### Calculated degrees of spin polarisation near the Fermi level of crystals that contain sulfur

Calculated degrees of spin polarisation near the Fermi level for 21 crystals that contain sulfur. Method: PBE. Code: VASP 6.6.1. Structures were relaxed beforehand with a different method, PBEsol. Mean atomic mass was taken from the chemical formula. No calculation involved. Not all of these crystals may be possible to make. Calculations of this kind cannot tell. Some are only known on paper.

```
crystal               degree of spin polarisation (%)  mean atomic mass (u)
VTl2CS (P-6m2)                                   68.7                   101
BaCrTeS (Pmm2)                                   99.8                    87
FeSbTe2S2 (P-6m2)                                11.9                    83
Sr2IrS2O2 (I4/mmm)                               33.1                    66
CoAg2SnS4 (I-42m)                                59.3                    65
BaCoS2 (P4/nmm)                                   9.1                    65
VIn2CS (P-6m2)                                   42.3                    65
La2VCuS6 (Fm-3m)                                 52.5                    58
Ba2VCrS6 (P-3m1)                                 51.0                    57
Ba2Co2S2OF2 (I4/mmm)                             37.3                    57
MnFeSeS (R3m)                                    54.1                    55
Sr2VSnS6 (P-3m1)                                 94.7                    54
MnCu2SnS4 (I-42m)                                20.1                    54
Sr2RhS2O2 (I4/mmm)                               51.5                    53
Sr2RuS2O2 (I4/mmm)                               43.5                    53
FeRuCS (Pmn2_1)                                  10.4                    50
Mn2Co3S2 (R-3m)                                  58.7                    50
VSnS4 (Cmmm)                                     68.1                    50
Ga2FeS4 (P-42m)                                 100.0                    46
Y2Ti2S3O3 (P-4m2)                                12.0                    42
KVS2 (R3m)                                      100.0                    39
```

Similar degree of spin polarisation near the Fermi level, different mean atomic mass: FeSbTe2S2 (11.9 %, 83 u) and Y2Ti2S3O3 (12.0 %, 42 u). Sorting by degree of spin polarisation near the Fermi level says little about mean atomic mass here.